**Computed maximum atomic spin moment and density of states near the Fermi level for a set of crystals that contain manganese**

The table lists the maximum atomic spin moment and density of states near the Fermi level of 14 crystals that contain manganese, calculated with optB86b-vdW in VASP 6.6.1. Relaxation of the structures was done first, with PBEsol. Unlike the other columns, the mean atomic mass needs no calculation beyond the formula.

| crystal | structure | max. spin moment of an atom (μB) | mean atomic mass (u) | DOS within 0.2 eV of the Fermi level (states/eV per atom) |
|---|---|---|---|---|
| MnTe | wurtzite | 4.27 | 91.3 | 0.720 |
| MnCu2SnSe4 | I-42m | 4.00 | 77.1 | 0.213 |
| MnAu2 | I4/mmm | 3.78 | 149.6 | 0.328 |
| MnFePt6 | P4/mmm | 3.72 | 160.2 | 0.872 |
| BaMn2Sn2 | I4/mmm | 3.44 | 96.9 | 0.418 |
| BaMn2Al2 | I4/mmm | 3.21 | 60.2 | 1.361 |
| MnFe5Co2NiPt | Pm | 2.70 | 70.6 | 1.023 |
| MnCoGe | P6_3/mmc | 2.48 | 62.2 | 0.805 |
| MnCoTeC | Pmn2_1 | 2.26 | 63.4 | 0.560 |
| MnAl2Fe | P4/mmm | 2.15 | 41.2 | 0.791 |
| MnCoSeC | Pmn2_1 | 2.00 | 51.2 | 0.480 |
| Mn3Fe4 | R-3m | 1.96 | 55.5 | 1.157 |
| Mn3W3B4 | Amm2 | 1.89 | 76.0 | 0.560 |
| MnAlGe | P4/nmm | 1.76 | 51.5 | 0.544 |

Maximum atomic spin moment ranges from 1.76 μB for MnAlGe to 4.27 μB for MnTe. The tendency is clear but not strict: a higher mean atomic mass usually means a larger maximum atomic spin moment. Mn3W3B4 goes against this: its mean atomic mass is higher than that of BaMn2Al2 (76.0 u against 60.2 u), yet its maximum atomic spin moment is smaller (1.89 μB against 3.21 μB). One more exception: for MnFePt6 the mean atomic mass is higher than for MnTe, 160.2 u compared with 91.3 u, but the maximum atomic spin moment is smaller, 3.72 μB compared with 4.27 μB. Compare MnCu2SnSe4 and Mn3W3B4: mean atomic mass 77.1 u and 76.0 u, maximum atomic spin moment 4.00 μB and 1.89 μB. Similar in one, clearly apart in the other.